# Overview of density and volume per atom for crystals of space group R-3c

I've put the density and volume per atom of 8 crystals of space group R-3c into the table below. The figures come from SevenNet-l3i5 calculations run in SevenNet. The mean atomic mass follows from the formula alone and needs no calculation of this kind.

| crystal | mean atomic mass (u) | density (g/cm³) | volume per atom (Å³) |
|---|---|---|---|
| MgCO3 | 17 | 2.9 | 9.636 |
| VF3 | 27 | 3.2 | 13.834 |
| ScBO3 | 21 | 3.4 | 10.281 |
| FeF3 | 28 | 3.4 | 13.966 |
| Ca4ZrO6 | 32 | 3.7 | 14.213 |
| GaF3 | 32 | 4.2 | 12.459 |
| Sr4ZrO6 | 49 | 5.0 | 16.282 |
| Ba4ZrO6 | 67 | 5.8 | 19.126 |

There is a general tendency for the mean atomic mass to be higher where the volume per atom is larger. There are exceptions, such as FeF3 compared with GaF3. The volume per atom is larger for FeF3, at 13.966 Å³ rather than 12.459 Å³, and yet the mean atomic mass is lower, at 28 u rather than 32 u.